**Calculated volume per atom, band gap and formation energy of crystals of space group I4_1md**

r2SCAN calculations in VASP give the volume per atom, band gap and formation energy of the 12 crystals of space group I4_1md listed here.

```
crystal  volume per atom (Å³)  band gap (eV)  formation energy (eV/atom)
TiVO4                   10.15            0.0                      −2.992
IrRuO4                  10.59            0.0                      −1.094
HfVO4                   11.11            0.0                      −3.212
IrWO4                   11.19            0.0                      −1.492
TaRhO4                  11.27            1.3                      −2.213
HfTiO4                  11.42            2.7                      −3.607
ZrSnO4                  12.56            3.0                      −2.787
NbS                     15.58            0.0                      −1.090
BaSrS3                  27.68            1.8                      −1.881
LaAlPb                  28.10            0.0                      −0.520
Al2Te3                  35.88            2.1                      −0.541
In2Te3                  42.35            1.6                      −0.435
```

At 42.35 Å³, the volume per atom of In2Te3 is the largest in the table. At 10.15 Å³, that of TiVO4 is the smallest. As a rule, where the formation energy is higher, the volume per atom is larger too. One exception is IrRuO4. Its formation energy is higher than that of HfTiO4, −1.094 eV/atom against −3.607 eV/atom, but its volume per atom is smaller, 10.59 Å³ against 11.42 Å³.